### Lattice parameter c, c-axis Drude plasma energy and c-axis product of resistivity and mean free path in a set of crystals of the WC type that contain ruthenium

This table reports calculated lattice parameter c, c-axis Drude plasma energy and c-axis product of resistivity and mean free path for 7 crystals of the WC type that contain ruthenium. The calculations were made with PBEsol in the unnamed code.

```json
[
  {"crystal": "MgRu", "c (Å)": 4.398, "c-axis Drude plasma energy (eV)": 5.0, "c-axis product of resistivity and mean free path (×10⁻¹⁶ Ω m²)": 9.6},
  {"crystal": "CuRu", "c (Å)": 4.298, "c-axis Drude plasma energy (eV)": 5.9, "c-axis product of resistivity and mean free path (×10⁻¹⁶ Ω m²)": 5.9},
  {"crystal": "RhRu", "c (Å)": 4.283, "c-axis Drude plasma energy (eV)": 7.1, "c-axis product of resistivity and mean free path (×10⁻¹⁶ Ω m²)": 5.1},
  {"crystal": "PtRu", "c (Å)": 4.366, "c-axis Drude plasma energy (eV)": 6.6, "c-axis product of resistivity and mean free path (×10⁻¹⁶ Ω m²)": 5.0},
  {"crystal": "IrRu", "c (Å)": 4.318, "c-axis Drude plasma energy (eV)": 8.0, "c-axis product of resistivity and mean free path (×10⁻¹⁶ Ω m²)": 4.8},
  {"crystal": "AlRu", "c (Å)": 3.875, "c-axis Drude plasma energy (eV)": 10.2, "c-axis product of resistivity and mean free path (×10⁻¹⁶ Ω m²)": 4.7},
  {"crystal": "AuRu", "c (Å)": 4.597, "c-axis Drude plasma energy (eV)": 6.8, "c-axis product of resistivity and mean free path (×10⁻¹⁶ Ω m²)": 4.4}
]
```

MgRu has the largest c-axis product of resistivity and mean free path in the table, at 9.6 ×10⁻¹⁶ Ω m², while AuRu has the smallest, at 4.4 ×10⁻¹⁶ Ω m². A higher c-axis Drude plasma energy usually goes with a smaller c-axis product of resistivity and mean free path in this table. The tendency does not hold for IrRu and AuRu. The c-axis Drude plasma energy is 8.0 eV for IrRu and 6.8 eV for AuRu, so it is higher for IrRu, whereas the c-axis product of resistivity and mean free path of IrRu (4.8 ×10⁻¹⁶ Ω m²) is larger than that of AuRu (4.4 ×10⁻¹⁶ Ω m²).